Listed below are 6 crystals of two elements with their minimum direct gaps. The values were calculated in VASP 6.6.1 at the revPBE+D3(BJ) level. The geometries used here came from an earlier relaxation with PBE. The column of mean atomic mass was derived from the formulas alone.

```
crystal             mean atomic mass (u)  minimum direct gap (eV)
SnO2 (Pbcn)                           50                      1.1
CdTe (zinc blende)                   120                      0.7
SiO2 (Imma)                           20                      5.5
SnO2 (rutile)                         50                      0.7
BN (zinc blende)                      12                      8.8
AlP (zinc blende)                     29                      3.2
```

Crystals with a larger minimum direct gap mostly had a lower mean atomic mass.